On the band gaps of crystals that contain cadmium

The following table holds calculated band gaps for 11 crystals that contain cadmium. The calculations used BEEF-vdW and were run in VASP 6.6.1. The column of mean atomic mass follows from the chemical formula and was not calculated.

| crystal | structure | mean atomic mass (u) | band gap (eV) |
|---|---|---|---|
| Hf3CdN4 | Pm-3m | 87.99 | 0.000 |
| MgCd5S6 | Cm | 64.89 | 1.428 |
| CdCu2SnTe4 | I-42m | 108.58 | 0.000 |
| CdCu2SiTe4 | Aem2 | 97.25 | 0.000 |
| ZnCd5S6 | P3m1 | 68.32 | 1.138 |
| CdGeP2 | I-42d | 61.75 | 0.621 |
| ZnCdC2N4 | P-3m1 | 32.23 | 2.244 |
| CdCN2 | R-3m | 38.11 | 2.335 |
| CdCu2SnTe4 | Aem2 | 108.58 | 0.000 |
| Zr10ZnCdPb6 | P-31m | 129.62 | 0.000 |
| CdS | P4_2/mnm | 72.23 | 1.268 |

The 3 crystals that contain tellurium have a mean band gap of 0.000 eV, the others one of 1.129 eV. As a tendency, the mean atomic mass is lower in those crystals whose band gap is larger. Compare CdS and CdGeP2: the first has the larger band gap, 1.268 eV against 0.621 eV, but its mean atomic mass is higher, 72.23 u against 61.75 u.